On the mean nearest-neighbour distance, minimum direct gap and surface energy of films that contain oxygen

The table that follows gives calculated values of mean nearest-neighbour distance, minimum direct gap and surface energy for 13 films that contain oxygen. All calculations were run in VASP with PBEsol.

```
crystal        crystal structure    film  mean nearest-neighbour distance (Å)  minimum direct gap (eV)  surface energy (J/m²)
ZrHfO4(010)                   Pc  10.1 Å                               2.0518                     3.52                    1.9
AlAuO2(11-20)               R-3m   8.7 Å                               1.9013                     0.68                    1.4
Au2O3(010)                  Fdd2   9.6 Å                               1.9691                     0.25                    1.3
AlAgO2(010)               Pna2_1   3.4 Å                               1.8171                     1.64                    1.3
MgZnCdO3(100)               Imm2   8.3 Å                               1.9712                     1.00                    1.1
LuNbO4(001)                 P2/c   7.8 Å                               1.9279                     3.49                    1.0
Y3AlO6(010)                   Cm   5.2 Å                               1.9609                     2.74                    1.0
Ta2O5(100)                  Pmmn   7.7 Å                               1.8976                     3.08                    0.7
TeO2(001)               P4_12_12   9.3 Å                               1.8944                     2.62                    0.6
BiVO4(110)              I4_1/amd  10.3 Å                               1.8073                     2.52                    0.5
BaO2(110)                 I4/mmm  16.0 Å                               1.8651                     2.10                    0.4
Cs2O(11-20)                 R-3m  12.4 Å                               2.6808                     0.93                    0.2
KIO3(010)                 P2_1/m   9.6 Å                               1.9877                     3.44                    0.2
```

No clear relation between minimum direct gap and surface energy emerges from this table.